Calculated change in volume per atom and substitution energy of antimony-doped crystals

For 10 antimony-doped crystals I calculated the change in volume per atom and substitution energy with LDA, using VASP 6.6.1, and the following table sets out the results.

```
crystal     crystal structure                                                                defect  change in volume (%)  substitution energy (eV)
V3Bi3N8                    Pm                                            Sb-doped, cell of 28 atoms                 -0.16                      -0.3
Si5Sn3                    R3m  Sb-doped, +1.6% biaxial strain in the (0001) plane, cell of 32 atoms                  0.27                       0.2
InAg6Sn                P4/mmm     Sb-doped, +3% biaxial strain in the (001) plane, cell of 32 atoms                  0.18                       0.2
Si3Sn                     R3m                                            Sb-doped, cell of 28 atoms                 -0.47                       0.4
AlGa4As3P2                R3m                                            Sb-doped, cell of 30 atoms                  1.67                       0.7
Si                   I4_1/amd                                            Sb-doped, cell of 48 atoms                  1.82                       0.7
GeFe2O4                spinel                                            Sb-doped, cell of 28 atoms                  3.31                       1.9
MgZnCd4Se6                 Pm                                            Sb-doped, cell of 24 atoms                  1.46                       2.1
VO2                  P4_2/mnm                                            Sb-doped, cell of 24 atoms                  2.97                       3.2
Mg2ZnO3                 P-3m1  Sb-doped, +1.2% biaxial strain in the (0001) plane, cell of 24 atoms                  4.32                       8.0
```

If I compare two crystals from the table, the one with the larger change in volume per atom more often than not has the higher substitution energy. Not every pair fits. For Sb-doped Si and Sb-doped MgZnCd4Se6 the change in volume per atom is 1.82 % and 1.46 %, the substitution energy 0.7 eV and 2.1 eV, so Sb-doped Si has the lower substitution energy in spite of its larger change in volume per atom. Every defect considered is neutral, and I measure its energy against the pure elements as the source and sink of atoms.